**Computed effective electron mass, density, formation energy and band gap for crystals that contain phosphorus**

The following table contains the effective electron mass, density, formation energy and band gap of 6 crystals that contain phosphorus. These values were obtained by calculation with r2SCAN, run in VASP.

```
crystal           electron mass (mₑ)  density (g/cm³)  formation energy (eV/atom)  band gap (eV)
P2O5 (Fdd2)                      0.5              2.7                       -2.16            6.4
MgSiP2O8 (Amm2)                  0.5              3.3                       -2.53            4.4
Al2Ga4As5P (P1)                  0.2              4.6                       -0.51            1.5
Ga2In3P5 (C2)                    0.1              4.5                       -0.42            1.5
Zn2P3C2N (Cc)                    0.9              2.7                        0.28            1.2
Zn6P3I2Br (P31m)                 0.2              4.4                       -0.47            0.9
```

- The formation energy and the band gap generally moved in opposite directions: a higher formation energy mostly went with a smaller band gap.
- This tendency did not hold for P2O5 and MgSiP2O8. Although P2O5 had the higher formation energy (-2.16 eV/atom against -2.53 eV/atom), its band gap of 6.4 eV was larger than the 4.4 eV of MgSiP2O8.
- No crystal in the table exceeded Zn2P3C2N in formation energy (0.28 eV/atom), and none fell below MgSiP2O8 (-2.53 eV/atom).